## Electron affinity and ionisation energy of single layers

The table lists the electron affinity and ionisation energy of 7 single layers, calculated with LDA in VASP. The geometries used here come from earlier relaxations with r2SCAN.

```
crystal   electron affinity (eV)  ionisation energy (eV)
CdMoTeO6                   5.074                     8.3
GaInSeS                    4.647                     6.2
Hf2Se3S                    5.294                     5.9
GeP                        4.283                     5.8
Ga2TeS                     4.175                     5.7
GaIn5Te6                   4.321                     5.6
MoTeSe                     4.094                     5.3
```

Crystals with a higher ionisation energy mostly have a larger electron affinity as well. CdMoTeO6 and Hf2Se3S run counter to this tendency. The ionisation energy of CdMoTeO6 (8.3 eV) exceeds that of Hf2Se3S (5.9 eV), whereas the electron affinity of CdMoTeO6 (5.074 eV) is smaller than that of Hf2Se3S (5.294 eV). The ionisation energy is highest for CdMoTeO6, at 8.3 eV, and lowest for MoTeSe, at 5.3 eV.